Crystals that contain oxygen and their calculated density, bulk modulus, elastic constant C44 and elastic constant C11

We collect here the density, bulk modulus, elastic constant C44 and elastic constant C11 of 14 crystals that contain oxygen. Each value was computed with PET-MAD-S 1.6 using UPET 0.3.1.

<table>
<tr><th>crystal</th><th>structure</th><th>density (g/cm³)</th><th>bulk modulus (GPa)</th><th>C44 (GPa)</th><th>C11 (GPa)</th></tr>
<tr><td>InCuO2</td><td>R-3m</td><td>6.4</td><td>134.19</td><td>17.67</td><td>177.21</td></tr>
<tr><td>AlPO4</td><td>I-4</td><td>2.2</td><td>28.89</td><td>20.13</td><td>78.41</td></tr>
<tr><td>Bi2TeO2</td><td>I4/mmm</td><td>9.4</td><td>72.25</td><td>23.91</td><td>146.52</td></tr>
<tr><td>Cu2PtO4</td><td>I4_1/a</td><td>8.5</td><td>129.26</td><td>28.35</td><td>246.82</td></tr>
<tr><td>Ba2LaTaO6</td><td>Fm-3m</td><td>7.0</td><td>123.91</td><td>32.26</td><td>257.39</td></tr>
<tr><td>ZnGeO3</td><td>R-3</td><td>6.3</td><td>191.38</td><td>32.43</td><td>376.20</td></tr>
<tr><td>WO3</td><td>P6/mmm</td><td>6.5</td><td>170.06</td><td>61.41</td><td>365.19</td></tr>
<tr><td>HfO2</td><td>fluorite</td><td>10.8</td><td>268.60</td><td>70.64</td><td>581.34</td></tr>
<tr><td>Ga2O3</td><td>R-3c</td><td>6.4</td><td>222.00</td><td>82.19</td><td>395.85</td></tr>
<tr><td>AgBO2</td><td>I-42d</td><td>6.8</td><td>199.88</td><td>94.22</td><td>338.01</td></tr>
<tr><td>SrTiO3</td><td>cubic perovskite</td><td>5.1</td><td>175.60</td><td>113.65</td><td>330.87</td></tr>
<tr><td>W2MoO9</td><td>P-3m1</td><td>6.2</td><td>212.51</td><td>191.94</td><td>361.82</td></tr>
<tr><td>SeO3</td><td>R-3c</td><td>5.6</td><td>147.72</td><td>208.52</td><td>310.19</td></tr>
<tr><td>TeSO6</td><td>R-3</td><td>5.6</td><td>159.84</td><td>224.09</td><td>331.21</td></tr>
</table>

Of the crystals listed, HfO2 has the highest elastic constant C11, at 581.34 GPa. The lowest elastic constant C11 belongs to AlPO4, at 78.41 GPa. Crystals with a higher elastic constant C11 tend to have a higher bulk modulus. The trend does not hold for Ba2LaTaO6 relative to InCuO2. The elastic constant C11 is higher for Ba2LaTaO6 (257.39 GPa) than for InCuO2 (177.21 GPa). The bulk modulus of Ba2LaTaO6 (123.91 GPa) is nonetheless lower than that of InCuO2 (134.19 GPa).